This table records the density of states near the Fermi level and work function obtained for 10 films that contain copper. All values were calculated with LDA in CP2K. The geometries had been relaxed with a different method, r2SCAN, prior to these calculations.

```
crystal,crystal structure,film,DOS within 0.2 eV of the Fermi level (states/eV per atom),work function (eV)
Cu2Ag(10-10),P-3m1,11.7 Å,0.288,4.92
Cu3Sn(0001),P6_3/mmc,4.2 Å,0.501,4.76
ScCu2IN2(11-20),P-6m2,9.7 Å,0.613,4.76
AlCu(100),C2/m,7.6 Å,0.426,4.71
Al3Cu2Ag(110),P2/m,9.5 Å,0.245,4.53
YCu2Si2(100),I4/mmm,5.9 Å,0.548,4.48
Ti2AlCu(110),Pmmm,9.2 Å,1.141,4.47
Al3Cu3Ag(11-20),R3m,6.9 Å,0.377,4.39
ScInCu(11-20),P6_3/mmc,4.5 Å,1.216,4.38
Ca2CuO3(100),Immm,6.5 Å,0.240,2.76
```

The density of states near the Fermi level showed no clear dependence on work function across the table. Although YCu2Si2(100) and Ti2AlCu(110) were nearly matched in work function (4.48 eV against 4.47 eV), the density of states near the Fermi level came out at 0.548 states/eV per atom for YCu2Si2(100) and 1.141 states/eV per atom for Ti2AlCu(110).